## Formation energy, elastic constant C44, elastic constant C33 and elastic constant C11 of crystals of space group P4/mmm that contain zinc

We calculated formation energy, elastic constant C44, elastic constant C33 and elastic constant C11 for 16 crystals of space group P4/mmm that contain zinc. All values come from PET-MAD-S 1.6 calculations carried out in UPET.

```
crystal    formation energy (eV/atom)  C44 (GPa)  C33 (GPa)  C11 (GPa)
MgZn3Sb2S                     -0.0552      21.79     139.37       86.6
ZnInAg6                       -0.0202      37.78      94.21       92.9
ZnSnTeSe                      -0.3119      21.21      86.45      105.1
ZnSnSeS                       -0.4213      20.94     104.65      111.3
Rb2CaZnF6                     -3.2837      25.72     126.58      118.4
K2CaZnF6                      -3.2702      20.60     132.97      123.5
Zn2SnPCl3                     -0.6826      20.53      84.70      124.5
Zr2TiZn                       -0.1248      64.73      96.09      125.5
ZnHgS2                        -0.3216      35.87     120.12      128.4
TiVZn6                        -0.1700      80.49     147.49      151.5
Ti3Zn2W                       -0.1702      66.67     154.27      170.8
Lu6ZnPbC2                     -0.6031      60.58     197.39      190.7
VZn2Al                        -0.1902      96.87     204.80      190.9
Lu6ZnInC2                     -0.5964      63.95     199.04      196.1
Lu6ZnGeC2                     -0.5987      62.89     216.85      214.1
NbZn                          -0.1301     122.07     203.73      216.4
```

The highest elastic constant C44 in the table belongs to NbZn (122.07 GPa), the lowest to Zn2SnPCl3 (20.53 GPa). Crystals with a higher elastic constant C44 tend to have a higher elastic constant C11 as well, though not in every case.

The tendency does not hold for ZnInAg6 and Zn2SnPCl3. Although the elastic constant C44 of ZnInAg6 is higher (37.78 GPa compared with 20.53 GPa), its elastic constant C11 of 92.9 GPa is lower than the 124.5 GPa of Zn2SnPCl3. The mean elastic constant C44 is 20.89 GPa for the 3 crystals that contain tin and 58.46 GPa for all other entries.